We calculated the band gaps of 9 crystals of two elements with optB86b-vdW, using VASP 6.6.1. The table shows the results. The crystal structures had been relaxed with LDA before these calculations. The mean atomic mass is taken from the formula, so it is not an output of the calculations.

| crystal | band gap (eV) | mean atomic mass (u) |
|---|---|---|
| ZrN (NiAs type) | 0.000 | 53 |
| GeO2 (P2_13) | 3.505 | 35 |
| ZrO2 (P2_1/c) | 3.725 | 41 |
| TiO2 (Fd-3m) | 3.384 | 27 |
| SiO2 (P4_12_12) | 5.737 | 20 |
| Si7Ge3 (Cm) | 0.537 | 41 |
| LiAg2 (P2/m) | 0.000 | 74 |
| Mg3Cd4 (C2/m) | 0.000 | 75 |
| SnO2 (P2_13) | 2.220 | 50 |

Crystals with a higher mean atomic mass mostly have a smaller band gap. Compared with TiO2, ZrO2 has a higher mean atomic mass (41 u against 27 u) but a larger band gap (3.725 eV against 3.384 eV), which runs against the trend. Taking the 5 crystals that contain oxygen separately, their mean band gap is 3.714 eV, compared with 0.134 eV for the remaining crystals.